**Crystals of four elements: formation energy and density**

In this section we look at 15 crystals of four elements, whose formation energy and density were calculated with SevenNet-0 in SevenNet and are given in the table below.

```
crystal      structure  formation energy (eV/atom)  density (g/cm³)
Ba2LiReO6        Fm-3m                       −2.37              6.7
ErAgSO           I-4m2                       −1.54              7.5
NiCuPd4Sn2        Pmmm                       −0.38             10.4
AlGa2P3O12          C2                       −2.34              3.0
ZrSn2Pb3O9       P-3m1                       −1.76              8.4
MgTi2Se2S2        C2/m                       −1.30              4.2
HfTiPb2O6          R3m                       −2.47              9.0
Mg2Mn3AlSe8       R-3m                       −0.72              4.5
Sr5SbP2O12        P2/m                       −2.36              5.3
Ca2NbBiO6       P4/mmm                       −2.11              5.2
Y4PClO4           C2/m                       −2.96              4.5
LaY2Al3O9        P-3m1                       −3.26              5.7
Al2In2AsP3         R3m                       −0.39              3.9
AlAu2PbO4        P-6m2                       −1.10             10.1
HfTi2PbO6          R32                       −2.55              8.0
```

The formation energy does not appear to follow the density in any clear way across this table.